The table below contains 16 crystals of two elements, together with their volume per atom and density as calculated in UPET with PET-OMAD-S. The mean atomic mass is given by the formula of each crystal and does not come from the calculations.

| crystal | structure | mean atomic mass (u) | volume per atom (Å³) | density (g/cm³) |
|---|---|---|---|---|
| VW4 | Fmmm | 157.26 | 15.2 | 17.2 |
| LaIr2 | cubic Laves | 174.45 | 18.7 | 15.5 |
| HgO | rock salt | 108.29 | 14.1 | 12.8 |
| WMo3 | R-3m | 117.92 | 15.4 | 12.7 |
| RhTe2 | Pa-3 | 119.37 | 22.3 | 8.9 |
| SiPb | CsCl type | 117.64 | 23.0 | 8.5 |
| Cu3As | P6_3/mmc | 66.39 | 13.5 | 8.2 |
| HgSe | wurtzite | 139.78 | 28.8 | 8.1 |
| Ni2Si | Pnma | 48.49 | 10.6 | 7.6 |
| ZrSb | rock salt | 106.49 | 24.1 | 7.3 |
| RuS2 | Pnnm | 55.06 | 15.0 | 6.1 |
| SiSn | P2/c | 73.40 | 21.0 | 5.8 |
| GeC | Cm | 42.32 | 12.3 | 5.7 |
| MoO3 | ReO3 type | 35.99 | 13.6 | 4.4 |
| Si2C | C222_1 | 22.73 | 12.1 | 3.1 |
| NaB | P6_3/mmc | 16.90 | 14.9 | 1.9 |

The volume per atom ranges from 10.6 Å³ for Ni2Si to 28.8 Å³ for HgSe. The volume per atom broadly follows the mean atomic mass: where the mean atomic mass is higher, the volume per atom is mostly larger too. The tendency does not hold for every pair. For VW4, the mean atomic mass is higher than for ZrSb (157.26 u and 106.49 u), but the volume per atom is smaller (15.2 Å³ and 24.1 Å³). Although the mean atomic mass of HgO (108.29 u) is close to that of ZrSb (106.49 u), their volume per atom differs clearly: 14.1 Å³ against 24.1 Å³.